The table lists the effective electron mass, density, volume per atom and minimum direct gap of 8 crystals that contain nitrogen, calculated at the LAK level with VASP.

```
crystal          electron mass (mₑ)  density (g/cm³)  volume per atom (Å³)  minimum direct gap (eV)
AlGaIn4N6 (P3)                0.121              6.2                  14.3                      1.0
LuScIn2N4 (Cm)                0.184              8.1                  12.9                      1.9
YSc2InN4 (P2/m)               0.362              5.6                  12.9                      1.4
GaN (wurtzite)                0.190              5.9                  11.8                      2.5
GaAlN2 (P-4m2)                0.269              4.7                  11.1                      3.6
Si3N4 (P6_3/m)                0.510              3.2                  10.4                      5.6
Ga3B2N5 (I-4m2)               0.327              5.4                   9.2                      3.6
B2PN (P-4m2)                  0.345              3.1                   8.9                      1.1
```

The volume per atom generally follows the density, being larger in crystals whose density is higher. This tendency is not without exceptions. Although LuScIn2N4 has the higher density (8.1 g/cm³ against 6.2 g/cm³ for AlGaIn4N6), its volume per atom of 12.9 Å³ is smaller than that of AlGaIn4N6, 14.3 Å³. In units of g/cm³, the density is 1.6605 times the mean atomic mass in u divided by the volume per atom in Å³. Among the crystals considered, LuScIn2N4 has the highest density (8.1 g/cm³), while B2PN has the lowest (3.1 g/cm³). The 3 crystals that contain indium have a mean density of 6.6 g/cm³, compared with 4.5 g/cm³ for the remaining entries.